**Crystals of space group P3m1: mean nearest-neighbour distance, density and formation energy**

This table summarizes mean nearest-neighbour distance, density and formation energy of 10 crystals of space group P3m1, as computed at the r2SCAN level with VASP 6.6.1. No calculation enters the mean atomic mass, which is fixed by the formula.

| crystal | mean nearest-neighbour distance (Å) | density (g/cm³) | formation energy (eV/atom) | mean atomic mass (u) |
|---|---|---|---|---|
| Mg5HgS6 | 2.4594 | 3.075 | -1.41 | 43 |
| Al4SbAs3 | 2.4865 | 3.858 | -0.50 | 57 |
| CdS | 2.5474 | 4.712 | -0.80 | 72 |
| Zn2SeS | 2.3640 | 4.753 | -0.90 | 60 |
| TiNb3Si2C6 | 1.9885 | 4.934 | -0.15 | 38 |
| Ga2SbP | 2.4423 | 4.972 | -0.27 | 73 |
| Y3ScO6 | 2.2192 | 5.234 | -3.83 | 41 |
| GaIn5As5P | 2.5808 | 5.356 | -0.37 | 87 |
| Ga4PN3 | 1.9975 | 5.462 | -0.43 | 44 |
| Cd2HgTe2Se | 2.7501 | 6.306 | -0.45 | 127 |

Crystals with a higher mean atomic mass tend to have a larger mean nearest-neighbour distance as well. For Zn2SeS and Mg5HgS6, the trend is reversed: 60 u against 43 u in mean atomic mass, but 2.3640 Å against 2.4594 Å in mean nearest-neighbour distance, so the mean nearest-neighbour distance of Zn2SeS is smaller. With 2.7501 Å, the mean nearest-neighbour distance of Cd2HgTe2Se is the largest in the set. At the other end, TiNb3Si2C6 has 1.9885 Å.